The table below lists the distance to the site's neighbours, density of states near the Fermi level and change in volume per atom of 6 point defects in crystals that contain molybdenum. All values were calculated with BEEF-vdW in VASP.

```json
[
  {"crystal": "MoN", "crystal structure": "P6_3/mmc", "defect": "Ag-doped, cell of 32 atoms", "mean distance to neighbours (Å)": 2.344, "DOS within 0.4 eV of the Fermi level (states/eV per atom)": 0.4, "change in volume (%)": 1.7},
  {"crystal": "Mo2C", "crystal structure": "Pbcn", "defect": "25% Si", "mean distance to neighbours (Å)": 2.368, "DOS within 0.4 eV of the Fermi level (states/eV per atom)": 0.7, "change in volume (%)": 8.7},
  {"crystal": "MoB2", "crystal structure": "P6/mmm", "defect": "12.5% Nb", "mean distance to neighbours (Å)": 2.428, "DOS within 0.4 eV of the Fermi level (states/eV per atom)": 0.5, "change in volume (%)": 0.6},
  {"crystal": "Mo3B2", "crystal structure": "P4/mbm", "defect": "Nb-doped, cell of 30 atoms", "mean distance to neighbours (Å)": 2.651, "DOS within 0.4 eV of the Fermi level (states/eV per atom)": 0.5, "change in volume (%)": 0.6},
  {"crystal": "Mo", "crystal structure": "bcc", "defect": "Ti-doped, cell of 32 atoms", "mean distance to neighbours (Å)": 2.754, "DOS within 0.4 eV of the Fermi level (states/eV per atom)": 0.7, "change in volume (%)": -0.1},
  {"crystal": "TiNb2Mo3", "crystal structure": "P4/mmm", "defect": "Hf-doped, cell of 24 atoms", "mean distance to neighbours (Å)": 2.827, "DOS within 0.4 eV of the Fermi level (states/eV per atom)": 1.2, "change in volume (%)": 0.7}
]
```

The density of states near the Fermi level ranges from 0.4 states/eV per atom for Ag-doped MoN to 1.2 states/eV per atom for Hf-doped TiNb2Mo3. A higher density of states near the Fermi level usually goes together with a larger distance to the site's neighbours in this table. The tendency does not hold for Mo2C with 25% Si and Nb-doped Mo3B2: Mo2C with 25% Si has the higher density of states near the Fermi level, 0.7 states/eV per atom against 0.5 states/eV per atom, but a smaller distance to the site's neighbours, 2.368 Å against 2.651 Å.